### Calculated volume per atom and longitudinal speed of sound for a set of crystals of three elements

This table gives calculated values of the volume per atom and longitudinal speed of sound for 7 crystals of three elements. The calculations used rev-vdW-DF2 and were carried out in CP2K 2026.2.

| crystal | structure | volume per atom (Å³) | longitudinal speed of sound (km/s) |
|---|---|---|---|
| ScGaN2 | R-3m | 10.56 | 7.72 |
| ZrTaC2 | R-3m | 11.86 | 7.34 |
| TaNbN | P4/nmm | 13.01 | 5.81 |
| GaInN2 | P-4m2 | 13.86 | 6.09 |
| Ge2TeSe | P4/mmm | 25.42 | 4.28 |
| Hg2TeSe | R3m | 33.78 | 2.67 |
| Pb4Te3S | Pm-3m | 34.14 | 3.15 |

The values of the volume per atom span the interval between 10.56 Å³, found for ScGaN2, and 34.14 Å³, found for Pb4Te3S. Crystals with a larger volume per atom generally have a lower longitudinal speed of sound, although the relation is not strict. One deviation concerns GaInN2 and TaNbN. The volume per atom is larger for GaInN2, at 13.86 Å³ against 13.01 Å³, but the longitudinal speed of sound of GaInN2, 6.09 km/s, is higher than that of TaNbN, 5.81 km/s. The 3 crystals that contain tellurium have a mean volume per atom of 31.11 Å³, while the remaining crystals have a mean of 12.32 Å³.